# Comparing crystals of two elements by density, mean nearest-neighbour distance and formation energy

None of the numbers below were measured. The density, mean nearest-neighbour distance and formation energy of these 9 crystals of two elements were calculated with rSCAN in VASP.

| crystal | density (g/cm³) | mean nearest-neighbour distance (Å) | formation energy (eV/atom) |
|---|---|---|---|
| SiO2 (Ima2) | 1.855 | 1.6048 | -3.0580 |
| Al5Mo (P6_322) | 4.227 | 2.7347 | -0.2757 |
| GaAs (zinc blende) | 5.288 | 2.4524 | -0.4599 |
| Zr3N4 (Fd-3m) | 5.755 | 2.1337 | -1.8245 |
| NiGe2 (fluorite) | 7.398 | 2.4589 | -0.1148 |
| AlPb3 (Cu3Au type) | 9.446 | 3.4287 | 0.2030 |
| Cu3Rh (Cmmm) | 9.995 | 2.5721 | 0.0282 |
| HfTa (P-3m1) | 14.843 | 3.0237 | 0.2590 |
| WN (WC type) | 16.076 | 2.1943 | -0.1954 |

AlPb3 has the largest mean nearest-neighbour distance in the table, at 3.4287 Å, and SiO2 the smallest, at 1.6048 Å. There is a clear tendency here for a larger mean nearest-neighbour distance to come with a higher formation energy. Al5Mo and NiGe2 go against this trend. Al5Mo has the larger mean nearest-neighbour distance (2.7347 Å against 2.4589 Å), yet its formation energy is lower, at -0.2757 eV/atom against -0.1148 eV/atom.